# Calculated maximum shift of a host atom and outward shift of the neighbours of point defects in crystals that contain indium

The following table gives calculated values of the maximum shift of a host atom and outward shift of the neighbours for 11 point defects in crystals that contain indium. All calculations were carried out with PBE in VASP.

| crystal | crystal structure | defect | max. shift of a host atom (Å) | mean outward shift of neighbours (Å) |
|---|---|---|---|---|
| AlGaIn2Sb4 | Pm | Al-on-Ga antisite, cell of 32 atoms | 0.005 | 0.00 |
| InSb | wurtzite | In-on-Sb antisite, cell of 36 atoms | 0.067 | -0.01 |
| Y2ScInN4 | Pmmm | Sc-on-Y antisite, cell of 32 atoms | 0.068 | -0.06 |
| InAg6Sn | P4/mmm | In-on-Ag antisite (next to 8 Ag and 4 In), cell of 32 atoms | 0.093 | 0.04 |
| YSc2InN4 | I-4m2 | Y vacancy, cell of 31 atoms | 0.124 | 0.08 |
| Al3InN4 | P-43m | Al-on-In antisite, cell of 32 atoms | 0.198 | -0.20 |
| Ga2InSb3 | Imm2 | Ga-on-Sb antisite (next to 2 Ga and 2 In), cell of 30 atoms | 0.249 | -0.16 |
| Ga5InAs5P | Cm | Ga vacancy (site 3 of 5), cell of 35 atoms | 0.257 | -0.13 |
| Ga2In2SbAs3 | R3m | In vacancy (site 1 of 2), cell of 31 atoms | 0.317 | -0.30 |
| In2Au | P4/nmm | In vacancy (next to 5 Au and 8 In), cell of 23 atoms | 0.350 | -0.12 |
| In2SbAs | P-4m2 | Sb vacancy, cell of 31 atoms | 0.618 | -0.43 |

Crystals with a larger maximum shift of a host atom tended to have a smaller outward shift of the neighbours. An exception was found in the Y vacancy in YSc2InN4 and the In-on-Sb antisite in InSb. Although the maximum shift of a host atom was larger for the Y vacancy in YSc2InN4 (0.124 Å) than for the In-on-Sb antisite in InSb (0.067 Å), the outward shift of the neighbours of the Y vacancy in YSc2InN4 was larger: 0.08 Å against -0.01 Å.

The largest maximum shift of a host atom in the table was that of the Sb vacancy in In2SbAs, 0.618 Å, and the smallest was that of the Al-on-Ga antisite in AlGaIn2Sb4, 0.005 Å. Averaged over the 3 crystals that contain arsenic, the maximum shift of a host atom came to 0.397 Å, against 0.144 Å for the remaining crystals.